**Films with (010) faces that contain tin: mean nearest-neighbour distance and work function**

We list 19 films with (010) faces that contain tin in the table below. Each row shows the mean nearest-neighbour distance and work function of one crystal. These values were computed with PBEsol in GPAW 26.7.0.

```
crystal,crystal structure,film,mean nearest-neighbour distance (Å),work function (eV)
In2CdSn3(010),–,"10 Å, Cd at the surface",3.0543,4.08
VGeSn(010),Fdd2,11.2 Å,2.5991,4.34
PdSn(010),Pnma,3.9 Å,2.6778,4.60
In2SnPb3(010),–,"10 Å, Sn at the surface",3.1513,3.86
CuPdSn2(010),Pnnm,7.0 Å,2.5949,4.16
SiGeSn2(010),–,"8 Å, Sn at the surface",2.5971,4.29
AlIn2Sn3(010),–,"10 Å, Al at the surface",2.9381,4.08
Hf3Sn3Se2O10(010),–,"10 Å, Se at the surface",2.1062,4.41
AgAu2Sn(010),Cmcm,10.2 Å,2.8844,4.65
Ag2PdSn(010),P2_1/m,7.0 Å,2.7659,4.69
SrCaGeSn(010),–,"9 Å, Sr at the surface",2.8852,3.21
Ge2Sn3Pb(010),Imm2,13.4 Å,2.7149,4.40
Ni2Pd2Si3Sn(010),–,"11 Å, Sn at the surface",2.3767,4.51
Cu2SnS3(010),Cc,11.4 Å,2.2825,5.00
Ca2GeSn(010),Amm2,7.0 Å,2.8631,3.38
BaCaGeSn(010),–,"9 Å, Ba at the surface",2.8866,2.77
In2Sn(010),C2/m,8.4 Å,3.1971,3.97
CuAuSn2(010),Imm2,15.7 Å,2.6345,4.53
Hf3Sn3S2O10(010),–,"10 Å, S at the surface",2.0886,5.37
```

Crystals with a larger mean nearest-neighbour distance mostly have a smaller work function. AgAu2Sn(010) and CuPdSn2(010) form an exception. AgAu2Sn(010) has the larger mean nearest-neighbour distance of the two, with 2.8844 Å against 2.5949 Å. Its work function, however, is larger, with 4.65 eV against 4.16 eV. AgAu2Sn(010) has a mean nearest-neighbour distance of 2.8844 Å, close to the 2.8631 Å of Ca2GeSn(010). Its work function of 4.65 eV is clearly apart from the 3.38 eV of Ca2GeSn(010). Among these crystals, the work function is largest for Hf3Sn3S2O10(010) (5.37 eV). It is smallest for BaCaGeSn(010) (2.77 eV).